Lattice parameter a, formation energy and density in a set of crystals of space group P3m1 that contain nitrogen

The table lists 11 crystals of space group P3m1 that contain nitrogen. For each, it gives the lattice parameter a, formation energy and density. All values were calculated with PBEsol in SIESTA 5.4.2.

<table>
<tr><th>crystal</th><th>a (Å)</th><th>formation energy (eV/atom)</th><th>density (g/cm³)</th></tr>
<tr><td>AlIn5Sb4N2</td><td>4.2173</td><td>0.15</td><td>5.7</td></tr>
<tr><td>In2BAs2N</td><td>3.7237</td><td>0.00</td><td>5.8</td></tr>
<tr><td>Al3In3As2N4</td><td>3.6335</td><td>-0.38</td><td>5.1</td></tr>
<tr><td>Al3In3P2N4</td><td>3.5899</td><td>-0.46</td><td>4.6</td></tr>
<tr><td>B2PN</td><td>2.8863</td><td>-0.47</td><td>3.1</td></tr>
<tr><td>GaBN2</td><td>2.8829</td><td>-0.77</td><td>5.2</td></tr>
<tr><td>AlGaInN3</td><td>3.2740</td><td>-0.77</td><td>5.6</td></tr>
<tr><td>Al2PN</td><td>3.4733</td><td>-0.78</td><td>2.7</td></tr>
<tr><td>TiAlCN</td><td>3.4721</td><td>-0.93</td><td>3.8</td></tr>
<tr><td>TaNbN2</td><td>3.1389</td><td>-1.14</td><td>9.8</td></tr>
<tr><td>Al2GaN3</td><td>3.1322</td><td>-1.32</td><td>4.2</td></tr>
</table>

Compare the lattice parameter a with the formation energy. Crystals with a larger lattice parameter a mostly have a higher formation energy too. This is a tendency, not a rule. An exception is TiAlCN compared with B2PN. Its lattice parameter a is larger: 3.4721 Å versus 2.8863 Å. Its formation energy is lower: -0.93 eV/atom versus -0.47 eV/atom. Among these crystals, AlIn5Sb4N2 has the highest formation energy. Al2GaN3 has the lowest one. The mean formation energy is -0.29 eV/atom for the 5 crystals that contain indium. It is -0.90 eV/atom for the remaining ones.